Below are minimum direct gaps for 7 crystals of space group I-42d. These are calculated values, obtained with LDA in FLEUR. The crystal structures were relaxed beforehand with r2SCAN. Mean atomic mass comes from the chemical formula, not from the calculations.

| crystal | minimum direct gap (eV) | mean atomic mass (u) |
|---|---|---|
| GeSe2 | 1.6 | 77 |
| AlAgTe2 | 0.9 | 98 |
| LiAlS2 | 3.4 | 25 |
| AuBS2 | 1.5 | 68 |
| LiBS2 | 2.3 | 20 |
| MgSiAs2 | 1.1 | 51 |
| CuBS2 | 1.6 | 35 |

The minimum direct gap ranges from 0.9 eV for AlAgTe2 to 3.4 eV for LiAlS2. Crystals with a larger minimum direct gap mostly have a lower mean atomic mass. GeSe2 and MgSiAs2 go against this tendency. GeSe2 has the larger minimum direct gap of the two (1.6 eV against 1.1 eV). Yet its mean atomic mass is higher: 77 u against 51 u.